For 18 crystals of space group C2/m, the density and mean nearest-neighbour distance were calculated with EAM using LAMMPS 22 Jul 2025. The values are given below. The column with the mean atomic mass is derived from the formula, not from the calculated results.

\begin{tabular}{lrrr}
\hline
crystal & mean atomic mass (u) & density (g/cm³) & mean nearest-neighbour distance (Å) \\
\hline
Fe3Ni2Pd & 65.22 & 9.02 & 2.51 \\
FeNi3 & 57.98 & 8.71 & 2.49 \\
NiCu2Pt & 95.22 & 13.50 & 2.51 \\
NiCu2 & 61.93 & 8.92 & 2.52 \\
W4Mo & 166.26 & 17.40 & 2.74 \\
Fe2Co2Ni & 57.65 & 8.51 & 2.50 \\
Ni5Pt & 81.42 & 12.07 & 2.49 \\
TiW4 & 156.65 & 16.01 & 2.71 \\
CoPd5 & 98.51 & 11.51 & 2.70 \\
FeCo2Ni3 & 58.30 & 8.74 & 2.49 \\
AlNi & 42.84 & 5.81 & 2.45 \\
Au5Pt & 196.66 & 18.47 & 2.84 \\
Fe2CoNi3Pd2 & 69.94 & 9.42 & 2.59 \\
TaW & 182.39 & 18.03 & 2.77 \\
CoCu5 & 62.78 & 8.90 & 2.54 \\
FePt3 & 160.27 & 19.20 & 2.66 \\
TiAg & 77.87 & 7.30 & 2.89 \\
Cu6Ag & 69.88 & 9.15 & 2.55 \\
\hline
\end{tabular}

Where a crystal has a higher mean atomic mass than another, its density is in most cases higher as well. Exceptions exist, such as TiAg compared with NiCu2. The mean atomic mass of TiAg (77.87 u) is higher than that of NiCu2 (61.93 u), but its density (7.30 g/cm³) is lower than 8.92 g/cm³. Although the atoms of TiAg are heavier than those of NiCu2, TiAg has the lower density. The reason is the volume per atom, which is 17.72 Å³ for TiAg and 11.53 Å³ for NiCu2, and density is mean atomic mass divided by that volume. The lowest density is obtained for AlNi (5.81 g/cm³) and the highest density for FePt3 (19.20 g/cm³).